# Point defects in crystals that contain copper: distance to the site's neighbours and change in volume per atom

This table contains 11 point defects in crystals that contain copper and their distance to the site's neighbours and change in volume per atom, each calculated with PET-MAD-S 1.6 in UPET 0.3.1.

| crystal | crystal structure | defect | mean distance to neighbours (Å) | change in volume (%) |
|---|---|---|---|---|
| CuPN2 | I-42d | F-doped, cell of 32 atoms | 1.9035 | 2.55 |
| CuSnO2 | P4/nmm | 12.5% Li | 2.0014 | 1.09 |
| CaCu5 | P6/mmm | 25% Ta | 3.0137 | -3.59 |
| ZnCuO2 | R3m | 25% In | 2.0613 | 4.63 |
| InCuSe2 | I-42d | 12.5% Pb | 2.8906 | 4.35 |
| MgCu5S6 | Cm | 10% Al | 2.2723 | 1.34 |
| CuAgPt | P3m1 | 25% Au | 2.7953 | 1.47 |
| GaCuS2 | R-3m | Ge-doped, cell of 28 atoms | 2.5644 | 0.63 |
| Al2Cu | I4/mcm | 3.12% Li | 2.9386 | 0.14 |
| Zn3Cu3P4 | P-43m | 12.5% S | 2.4475 | 0.65 |
| Cu2SeO | P-4m2 | 25% H, −1.6% biaxial strain in the (001) plane | 1.8715 | -0.67 |

- The distance to the site's neighbours ranges from 1.8715 Å for Cu2SeO with 25% H to 3.0137 Å for CaCu5 with 25% Ta.
- The change in volume per atom and the distance to the site's neighbours show no clear relation in this table.
- Averaged over the 3 crystals that contain oxygen, the distance to the site's neighbours is 1.9781 Å, against 2.6032 Å for the rest.